Crystals of space group P-3m1 that contain nitrogen compared by maximum atomic spin moments

For 8 crystals of space group P-3m1 that contain nitrogen, the maximum atomic spin moments listed here come from calculations with LDA, carried out in SIESTA. Before these calculations, the crystal structures had been relaxed with a different method, PBEsol. The mean atomic mass does not come from the calculations at all but simply from the composition in the formula.

| crystal | max. spin moment of an atom (μB) | mean atomic mass (u) |
|---|---|---|
| Ti2MnFe9N3 | 3.52 | 46.35 |
| NbCrSi4N6 | 2.99 | 28.44 |
| Na2MnN2 | 2.53 | 25.79 |
| Ti2CrN3 | 1.87 | 31.63 |
| Zr4NbCrN6 | 1.85 | 49.49 |
| Hf4NbCrN6 | 1.79 | 78.58 |
| NbCrRu4N6 | 1.68 | 52.77 |
| CrMo3N4 | 0.78 | 49.48 |

At one end of the range stands Ti2MnFe9N3, whose maximum atomic spin moment of 3.52 μB is the largest here. At the other end is CrMo3N4, with 0.78 μB. Broadly speaking, a higher mean atomic mass goes hand in hand with a smaller maximum atomic spin moment in this table. The comparison between Ti2MnFe9N3 and Na2MnN2 breaks the pattern. The mean atomic mass is 46.35 u for Ti2MnFe9N3 and 25.79 u for Na2MnN2, but the maximum atomic spin moment of Ti2MnFe9N3, 3.52 μB, is larger than the 2.53 μB found for Na2MnN2.